# Band gap, electron affinity and ionisation energy across sheets that contain selenium

The following table collects calculated values of the band gap, electron affinity and ionisation energy for 8 sheets that contain selenium. Each value was obtained with PBE+D3(BJ), as implemented in GPAW 26.7.0.

```
crystal                    form  band gap (eV)  electron affinity (eV)  ionisation energy (eV)
TiSnSe4                2 layers           0.00                    5.37                    5.49
Bi2Se3                 2 layers           0.49                    5.06                    5.55
ZrHfSeS3           single layer           0.81                    5.19                    6.00
HgSnSe2                4 layers           0.55                    4.87                    5.41
Y2Te2Se    parallel, Te over Te           0.68                    4.99                    5.67
InCuP2Se6          single layer           0.61                    4.38                    5.00
Ga3Se2S            single layer           2.17                    3.80                    5.97
WSe2                   5 layers           0.98                    3.83                    4.80
```

Crystals with a larger electron affinity tend to have a smaller band gap. ZrHfSeS3 and HgSnSe2 run against this tendency. ZrHfSeS3 has the larger electron affinity (5.19 eV against 4.87 eV), yet its band gap is larger (0.81 eV against 0.55 eV). The band gap ranges from 0.00 eV for TiSnSe4 to 2.17 eV for Ga3Se2S. Ga3Se2S and WSe2 have nearly the same electron affinity, at 3.80 eV and 3.83 eV. Their band gaps, however, differ clearly: 2.17 eV and 0.98 eV.